What follows is a table of density and volume per atom for 13 crystals of space group Cmmm that contain fluorine, computed with VASP at the PBE level. Unlike the other columns, the mean atomic mass is not calculated in these runs. It is derived from the formula alone.

| crystal | mean atomic mass (u) | density (g/cm³) | volume per atom (Å³) |
|---|---|---|---|
| Ge5F | 63.7 | 4.33 | 24.43 |
| HfCl2F2 | 57.5 | 4.11 | 23.25 |
| TiClF | 34.1 | 2.63 | 21.57 |
| SmF | 84.7 | 6.61 | 21.26 |
| HoGeF4 | 52.3 | 4.36 | 19.89 |
| HoHgF4 | 73.6 | 6.14 | 19.89 |
| HoAuF4 | 73.0 | 6.37 | 19.03 |
| Zn2BF | 40.1 | 3.56 | 18.75 |
| Ta2SiOF2 | 74.0 | 8.21 | 14.97 |
| BeGeF4 | 26.3 | 3.80 | 11.48 |
| CaMg3F8 | 22.1 | 3.27 | 11.20 |
| GeF5 | 27.9 | 4.24 | 10.94 |
| BF | 14.9 | 3.23 | 7.65 |

In general, the mean atomic mass follows the density: where the density is higher, the mean atomic mass is usually higher too. An example that runs the other way is BeGeF4, whose density of 3.80 g/cm³ is higher than the 2.63 g/cm³ of TiClF, while its mean atomic mass, 26.3 u, is lower than the 34.1 u found for TiClF. The atoms of TiClF occupy more room than those of BeGeF4, at 21.57 Å³ against 11.48 Å³ per atom. This is the entire reason why TiClF is the less dense crystal even though its atoms are heavier, because density is the mean atomic mass divided by the volume per atom.